Table: work function and net spin moment per atom for sheets that contain tellurium

For this entry we calculated the work function and net spin moment per atom of 7 sheets that contain tellurium, using LDA as implemented in GPAW 26.7.0. We did not relax the structures again here. They come from an earlier relaxation with rev-vdW-DF2.

```
crystal,form,work function (eV),net moment per atom (μB)
CrTe2,single layer,5.3,0.787
VTeSe,2 layers,5.1,0.273
HfCrTe2S2,2 layers,5.5,0.406
FeTe,2 layers,4.4,0.999
VTe2,"parallel, Te over a hollow",5.3,0.258
HfVTe2S2,single layer,5.3,0.184
HfVTe4,single layer,5.0,0.223
```

In this table, the net spin moment per atom and the work function show no clear relation to each other.